**Results for crystals that contain germanium: bulk modulus, elastic constant C11 and volume per atom**

The table below lists the bulk modulus, elastic constant C11 and volume per atom of 13 crystals that contain germanium. I calculated all values with PET-MAD-S 1.6 in UPET.

| crystal | structure | bulk modulus (GPa) | C11 (GPa) | volume per atom (Å³) |
|---|---|---|---|---|
| Ge3Pb | P6_3mc | 52 | 84.72 | 27.61 |
| SiGeSn2 | R3m | 50 | 76.05 | 28.18 |
| SiGe5N8 | F-43m | 255 | 418.34 | 9.58 |
| AuGe2 | fluorite | 98 | 129.46 | 20.48 |
| Ge3Sn3P8 | P-6 | 38 | 66.08 | 26.45 |
| BeAg2GeS4 | I-4 | 64 | 90.25 | 19.81 |
| GePb3Se4 | Pm-3m | 50 | 120.69 | 28.07 |
| Ge2PbSe3 | P-3m1 | 55 | 96.06 | 24.78 |
| Ge7C | P3m1 | 77 | 139.56 | 20.08 |
| ZnGeAs2 | I-42d | 65 | 99.76 | 22.59 |
| TiGe | rock salt | 109 | 284.05 | 17.11 |
| Ti4InGeC2 | P-6m2 | 129 | 251.78 | 14.16 |
| Ge4SnPb3 | P3m1 | 47 | 80.18 | 31.41 |

The elastic constant C11 is highest for SiGe5N8, with 418.34 GPa, and lowest for Ge3Sn3P8, with 66.08 GPa. In most cases, the crystal with the higher elastic constant C11 also has the higher bulk modulus. I note an exception in GePb3Se4 and BeAg2GeS4: GePb3Se4 has the higher elastic constant C11 (120.69 GPa, against 90.25 GPa for BeAg2GeS4), while its bulk modulus of 50 GPa is lower than the 64 GPa of BeAg2GeS4. The 3 crystals that contain tin have a mean elastic constant C11 of 74.10 GPa. For the others the mean is 171.47 GPa.